Films with (11-20) faces: minimum direct gap, ionisation energy and surface energy

Collected here are 10 films with (11-20) faces together with their minimum direct gap, ionisation energy and surface energy, as calculated in Quantum ESPRESSO 7.5 with PBE.

| crystal | crystal structure | film | minimum direct gap (eV) | ionisation energy (eV) | surface energy (J/m²) |
|---|---|---|---|---|---|
| Li3As(11-20) | P6/mmm | 11.3 Å | 1.01 | 3.975 | 0.53 |
| ZnHgBiBr(11-20) | P3m1 | 9.4 Å | 0.49 | 4.659 | 0.05 |
| Y2Te2O(11-20) | P-6m2 | 8.0 Å | 0.98 | 4.276 | 0.22 |
| B2PN(11-20) | P3m1 | 5.8 Å | 1.07 | 5.276 | -0.52 |
| AlWN2(11-20) | P3m1 | 6.0 Å | 0.41 | 3.831 | 1.26 |
| Al2GaP3(11-20) | P3m1 | 7.8 Å | 1.56 | 5.647 | 0.84 |
| ZnGeN2(11-20) | R3m | 6.4 Å | 0.75 | 5.608 | 1.08 |
| CuScO2(11-20) | P6_3/mmc | 8.1 Å | 2.18 | 4.267 | 0.99 |
| CsRbH2(11-20) | R-3m | 11.0 Å | 2.14 | 3.037 | 0.22 |
| LuAlO3(11-20) | R3c | 5.2 Å | 3.40 | 6.060 | 1.26 |

For these crystals, there is no evident connection between the minimum direct gap and the ionisation energy. For CuScO2(11-20) and CsRbH2(11-20), the minimum direct gaps nearly agree at 2.18 eV and 2.14 eV, while the ionisation energies, 4.267 eV and 3.037 eV, are clearly apart.